Density, lattice parameter a, Debye temperature and maximum zone-centre phonon frequency without LO shift computed for crystals with the cubic perovskite structure

SevenNet was used to calculate the density, lattice parameter a, Debye temperature and maximum zone-centre phonon frequency without LO shift of 13 crystals with the cubic perovskite structure with SevenNet-0, and the results were entered in the table.

```
crystal  density (g/cm³)  a (Å)  elastic Debye temperature (K)  max. phonon at Γ, no LO shift (cm⁻¹)
RbCdBr3              4.2   5.58                         158.86                                 135.4
HfSnO3               8.1   4.14                         418.73                                 539.1
CaNbO3               4.5   4.05                         499.50                                 610.7
BaInH3               5.3   4.31                         125.43                                 389.5
CsNbSe3              5.4   5.21                         221.11                                 115.0
SrPbO3               7.2   4.29                         377.96                                 568.6
CsCdF3               5.3   4.57                         262.36                                 325.4
CsSrH3               3.1   4.91                         240.40                                 915.7
ScInO3               5.1   4.08                         306.05                                 587.7
CsBaH3               3.4   5.10                         185.81                                 699.1
TiGeO3               4.8   3.88                         632.72                                 530.8
SrHfO3               7.3   4.14                         495.09                                 553.1
BaCuF3               5.5   4.26                         214.36                                 377.9
```

The Debye temperature ranged from 125.43 K for BaInH3 to 632.72 K for TiGeO3. Crystals with a higher Debye temperature tended to have a smaller lattice parameter a. An exception was CsNbSe3: its Debye temperature of 221.11 K was higher than the 125.43 K of BaInH3, yet its lattice parameter a, 5.21 Å, was larger than that of BaInH3, 4.31 Å.